Table of formation energy, effective electron mass and effective hole mass for a set of crystals that contain boron

For 12 crystals that contain boron, the formation energy, effective electron mass and effective hole mass have been calculated with r2SCAN+D3(BJ), using GPAW. The results are collected in the table below.

| crystal | formation energy (eV/atom) | electron mass (mₑ) | hole mass (mₑ) |
|---|---|---|---|
| GaB3P4 (P-43m) | -0.265 | 0.256 | 0.24 |
| Ga3BP4 (P-43m) | -0.357 | 0.269 | 0.31 |
| AlBSbAs (R3m) | -0.053 | 0.329 | 0.22 |
| Na3BSe3 (C2/c) | -0.976 | 1.527 | 1.41 |
| GaBP2 (P-4m2) | -0.259 | 0.256 | 0.24 |
| Al2BAs2P (I-4m2) | -0.314 | 0.374 | 0.28 |
| Na3BSe2S (Cc) | -1.049 | 1.451 | 1.73 |
| AlB4As2N3 (Cm) | -0.360 | 0.545 | 0.48 |
| Na6B2Se5S (P1) | -1.012 | 1.486 | 1.49 |
| Na3BS3 (C2/c) | -1.202 | 1.655 | 1.78 |
| InB4As2N3 (Cm) | -0.182 | 0.469 | 0.53 |
| Al3BAs2P2 (P3m1) | -0.402 | 0.165 | 0.31 |

On the whole, formation energy and effective hole mass move in opposite directions across the table, although individual crystals depart from this. One departure from the trend concerns InB4As2N3 and Al2BAs2P. With a formation energy of -0.182 eV/atom, InB4As2N3 lies above Al2BAs2P at -0.314 eV/atom, but its effective hole mass, 0.53 mₑ, is larger than that of Al2BAs2P, 0.28 mₑ. The values of formation energy are bounded by those of AlBSbAs and Na3BS3, at -0.053 eV/atom and -1.202 eV/atom respectively.